### Calculated mean nearest-neighbour distance and electron affinity of films that contain lithium

For 9 films that contain lithium we calculated the mean nearest-neighbour distance and electron affinity with r2SCAN in the unnamed code. The values are set out in the following table.

| crystal | crystal structure | film | mean nearest-neighbour distance (Å) | electron affinity (eV) |
|---|---|---|---|---|
| Na5LiC6(010) | Imm2 | 6.1 Å | 1.87 | 0.94 |
| Li2O(311) | antifluorite | 13.8 Å | 1.89 | 1.21 |
| LiBr(001) | rock salt | 8.3 Å | 2.67 | 1.22 |
| Li2TaNbO6(11-20) | R-3 | 10.3 Å | 1.88 | 3.63 |
| LiGaTe2(11-20) | – | 11 Å, Te at the surface | 2.58 | 4.40 |
| Li2ClF(11-20) | P3m1 | 14.2 Å | 1.94 | 1.49 |
| LiF(110) | rock salt | 15.6 Å | 1.95 | 0.61 |
| Li5NCl2(11-20) | R-3m | 5.4 Å | 2.10 | 1.24 |
| LiAgF4(001) | P2_1/c | 4.0 Å | 1.87 | 6.60 |

A similar electron affinity does not guarantee a similar mean nearest-neighbour distance. Li2O(311) (1.21 eV) and LiBr(001) (1.22 eV) have mean nearest-neighbour distances of 1.89 Å and 2.67 Å respectively. No clear trend links electron affinity with mean nearest-neighbour distance across these crystals.